Calculation setup: PBEsol, code VASP 6.6.1. The table gives volume per atom, orbital moment of the most magnetic element and net spin moment per atom for 7 crystals of space group P4/mmm.

| crystal | volume per atom (Å³) | orbital moment of the most magnetic element (μB) | net moment per atom (μB) |
|---|---|---|---|
| ZnFe2Co4Si | 10.8 | 0.05 | 1.2 |
| Mn3GaCo4 | 11.1 | 0.02 | 1.5 |
| Fe2CoNi4Pd | 11.2 | 0.06 | 1.3 |
| FeCo2Pd | 11.8 | 0.05 | 1.6 |
| Mn4Al5Ni | 12.5 | 0.03 | 0.9 |
| MnFeIr6 | 13.3 | 0.13 | 0.5 |
| Sc2AlCo | 16.9 | 0.04 | 0.1 |

In most cases, the crystal with the larger volume per atom has the smaller net spin moment per atom. FeCo2Pd and ZnFe2Co4Si do not fit the tendency. The volume per atom of FeCo2Pd is larger (11.8 Å³ against 10.8 Å³), while its net spin moment per atom is larger (1.6 μB against 1.2 μB).